Table of density of states near the Fermi level, elastic constant C44 and elastic constant C12 for crystals that contain palladium

The table lists the density of states near the Fermi level, elastic constant C44 and elastic constant C12 of 8 crystals that contain palladium. All values were calculated with r2SCAN+rVV10 in VASP.

```
crystal    structure  DOS within 0.2 eV of the Fermi level (states/eV per atom)  C44 (GPa)  C12 (GPa)
Ag3Pd          P-6m2                                                       0.33       30.4        112
ScPd3     Cu3Au type                                                       0.59       93.5        139
PdBi2         I4/mmm                                                       0.42       13.4         60
Hf2Pd         I4/mmm                                                       0.57       77.0         94
InCuAgPd       F-43m                                                       0.31       65.8        137
Au3Pd          P-6m2                                                       0.39       22.1        166
CuAgPdSn       F-43m                                                       0.30       62.0        136
HgPd3     Cu3Au type                                                       0.94       60.5        155
```

- For HgPd3, the density of states near the Fermi level is 0.94 states/eV per atom. No other crystal here reaches that. At the other end stands CuAgPdSn, with 0.30 states/eV per atom.
- No clear trend links the elastic constant C12 to the density of states near the Fermi level in these crystals.
- Of the crystals listed, 3 contain silver. Their density of states near the Fermi level averages 0.31 states/eV per atom, against 0.58 states/eV per atom for the others.